Below you'll find 7 point defects in crystals that contain arsenic with their outward shift of the neighbours, defect formation energy, maximum shift of a host atom and density of states near the Fermi level. These are calculated values. The method was r2SCAN+rVV10, run in the unnamed plane-wave code.

| crystal | crystal structure | defect | mean outward shift of neighbours (Å) | defect formation energy (eV) | max. shift of a host atom (Å) | DOS within 0.4 eV of the Fermi level (states/eV per atom) |
|---|---|---|---|---|---|---|
| NaFeAs | P4/nmm | Na vacancy, cell of 23 atoms | -0.01 | 1.05 | 0.11 | 0.6 |
| Pd3Pb2As | R-3m | Pd-on-Pb antisite, cell of 24 atoms | -0.07 | 0.07 | 0.30 | 0.4 |
| Nb2AsC | P6_3/mmc | As-on-C antisite, cell of 32 atoms | 0.23 | 2.17 | 0.23 | 0.3 |
| Al3GaIn2As6 | C2/m | In vacancy, cell of 35 atoms | -0.11 | 1.17 | 0.60 | 0.3 |
| TaNbAsP | Imm2 | P vacancy, cell of 35 atoms | 0.02 | 4.78 | 0.06 | 0.3 |
| SrCu4As2 | R-3m | Sr vacancy, cell of 27 atoms | -0.02 | 3.18 | 0.11 | 0.2 |
| ThSc3As4 | Pm-3m | Th vacancy, cell of 31 atoms | -0.10 | 4.22 | 0.10 | 0.2 |

The In vacancy in Al3GaIn2As6 has the largest maximum shift of a host atom in the table, at 0.60 Å. The P vacancy in TaNbAsP has the smallest, at 0.06 Å. Crystals with a higher defect formation energy mostly have a smaller maximum shift of a host atom. It is a tendency, not a strict rule. Compare the As-on-C antisite in Nb2AsC with the Na vacancy in NaFeAs. The As-on-C antisite in Nb2AsC has the higher defect formation energy of the two, 2.17 eV against 1.05 eV. Its maximum shift of a host atom is still larger, 0.23 Å against 0.11 Å. The defects carry no charge. Their energies count atoms as exchanged with the pure elements.